Listed here are 7 crystals of space group P4/mmm that contain boron together with their elastic constant C44, electron–phonon coupling constant, formation energy and lattice parameter c, as calculated in the unnamed plane-wave code at the PBEsol level.

| crystal | C44 (GPa) | electron–phonon coupling λ | formation energy (eV/atom) | c (Å) |
|---|---|---|---|---|
| ZrHfSiB | 41 | 0.343 | -0.413 | 5.0916 |
| HfTiB2 | 54 | 0.477 | -0.345 | 4.6449 |
| ZrVB2 | 82 | 0.332 | -0.265 | 4.5506 |
| TiVB2 | 83 | 0.296 | -0.403 | 4.3530 |
| HfVB2 | 84 | 0.323 | -0.309 | 4.5160 |
| TiTaB2 | 99 | 0.275 | -0.558 | 4.5227 |
| ZrTaB2 | 101 | 0.266 | -0.551 | 4.6923 |

In terms of electron–phonon coupling constant, HfTiB2 comes top with 0.477 and ZrTaB2 bottom with 0.266. Where the electron–phonon coupling constant is larger, the elastic constant C44 is usually lower, although the relation is not strict. Compare HfTiB2 and ZrHfSiB: the electron–phonon coupling constant is larger for HfTiB2 (0.477 as opposed to 0.343), yet the elastic constant C44 of HfTiB2 is higher, at 54 GPa against 41 GPa. Crystals that contain hafnium, of which there are 3, have a mean electron–phonon coupling constant of 0.381. The rest average 0.292. Going down the group for one element, as in TiVB2 0.296, ZrVB2 0.332, HfVB2 0.323, the electron–phonon coupling constant changes direction along the way.